## Fermi velocity, density of states near the Fermi level and degree of spin polarisation near the Fermi level across crystals of space group I4/mmm

This table lists the Fermi velocity, density of states near the Fermi level and degree of spin polarisation near the Fermi level of 14 crystals of space group I4/mmm. We calculate all values with WC in FLEUR MaX-R8.1. We take the crystal structures from relaxations carried out with PBE.

| crystal | mean Fermi velocity (×10⁵ m/s) | DOS within 0.2 eV of the Fermi level (states/eV per atom) | degree of spin polarisation (%) |
|---|---|---|---|
| MnNi2 | 2.738 | 1.1 | 6 |
| TiAl2Rh | 2.229 | 0.9 | 79 |
| TiAl2Ir | 2.707 | 0.8 | 79 |
| CoCu2 | 3.508 | 0.8 | 62 |
| Mn2Ni | 2.459 | 1.5 | 16 |
| Ni2Cu | 2.196 | 1.5 | 69 |
| MnNi2Pd | 2.019 | 1.4 | 33 |
| TiAl2Co | 1.966 | 0.8 | 68 |
| Co2Cu | 3.370 | 1.0 | 67 |
| LiTlRu2 | 3.680 | 1.3 | 2 |
| Ni2Pt | 2.796 | 1.6 | 69 |
| Ni2PdPt | 2.596 | 1.5 | 64 |
| CoNi2Pd | 2.534 | 1.3 | 75 |
| TiAl2Ni | 2.202 | 1.1 | 9 |

With Fermi velocities of 2.229 ×10⁵ m/s and 2.202 ×10⁵ m/s, TiAl2Rh and TiAl2Ni are almost alike in this respect. Their degrees of spin polarisation near the Fermi level, 79 % and 9 %, are not. The Fermi velocity and the degree of spin polarisation near the Fermi level show no clear relation in this table. The 3 crystals that contain manganese have a mean degree of spin polarisation near the Fermi level of 18 %. The others average 58 %.